Maximum gap near the Fermi level, change in volume per atom and distance to the site's neighbours in point defects in crystals that contain sulfur

I ran r2SCAN+rVV10 calculations in the unnamed code on 9 point defects in crystals that contain sulfur to get their maximum gap near the Fermi level, change in volume per atom and distance to the site's neighbours. The table gives the results.

```
crystal       crystal structure                      defect  max. gap near the Fermi level (eV)  change in volume (%)  mean distance to neighbours (Å)
AgGaS2                    I-42d  Al-doped, cell of 64 atoms                                 1.6                  -0.1                             2.26
SnS2                  CdI2 type  Zr-doped, cell of 27 atoms                                 1.4                   0.4                             2.59
InCd2AgS4                 I-42m  Al-doped, cell of 40 atoms                                 1.2                  -1.4                             2.26
W2Se3S                       Cm                    8.33% Nb                                 1.0                  -0.3                             2.55
CdS                 zinc blende  Pd-doped, cell of 32 atoms                                 0.6                  -1.1                             2.41
Ag2HgSiSe2S2                 C2  Cl-doped, cell of 32 atoms                                 0.6                   2.9                             2.12
TiS2                  CdI2 type                    12.5% Br                                 0.4                   3.3                             2.65
Cu2ZnSnS4                 I-42m  Ru-doped, cell of 40 atoms                                 0.3                   0.1                             2.25
WMoTe2S2                  P-6m2   P-doped, cell of 24 atoms                                 0.2                  -1.0                             2.45
```

- Al-doped AgGaS2 has the largest maximum gap near the Fermi level in the table, 1.6 eV, and P-doped WMoTe2S2 the smallest, 0.2 eV.
- I see no clear relation between the maximum gap near the Fermi level and the change in volume per atom in this table.
- I get a mean maximum gap near the Fermi level of 1.1 eV for the 3 crystals that contain silver and 0.7 eV for the remaining ones.